On the density and lattice parameter a of crystals of space group P-3m1 that contain arsenic

For 12 crystals of space group P-3m1 that contain arsenic, density and lattice parameter a were calculated with SevenNet-0 in SevenNet and are tabulated below. Unlike the other columns, the mean atomic mass follows from the formula alone.

| crystal | density (g/cm³) | mean atomic mass (u) | a (Å) |
|---|---|---|---|
| Mg3As2 | 3.40 | 44.55 | 4.31 |
| BaMg2As2 | 4.03 | 67.16 | 4.52 |
| CaV2As2 | 4.99 | 58.36 | 3.91 |
| SrZn2As2 | 5.28 | 73.64 | 4.29 |
| CaCd2As2 | 5.51 | 82.95 | 4.47 |
| SrCd2As2 | 5.75 | 92.46 | 4.54 |
| VMnAs2 | 6.58 | 63.93 | 3.61 |
| MnCr2As3 | 6.60 | 63.95 | 3.63 |
| In3Sb2As | 6.79 | 110.48 | 4.21 |
| AlNi4As3 | 7.07 | 60.81 | 3.64 |
| CoNiAsP | 7.08 | 55.88 | 3.48 |
| CoNiAs2 | 7.88 | 66.87 | 3.61 |

Values of density run from 3.40 g/cm³ (Mg3As2) up to 7.88 g/cm³ (CoNiAs2). A larger lattice parameter a mostly goes with a lower density.

Compared with Mg3As2, SrCd2As2 has a larger lattice parameter a (4.54 Å, 4.31 Å) and still a higher density (5.75 g/cm³, 3.40 g/cm³). In a further exception, the lattice parameter a of AlNi4As3 is larger than that of VMnAs2, 3.64 Å against 3.61 Å, while its density is higher, 7.07 g/cm³ against 6.58 g/cm³. Similar lattice parameter a, different density: Mg3As2 has 4.31 Å and 3.40 g/cm³, SrZn2As2 has 4.29 Å and 5.28 g/cm³. For the 3 entries that contain nickel, the mean density comes to 7.34 g/cm³, compared with 5.44 g/cm³ for the rest.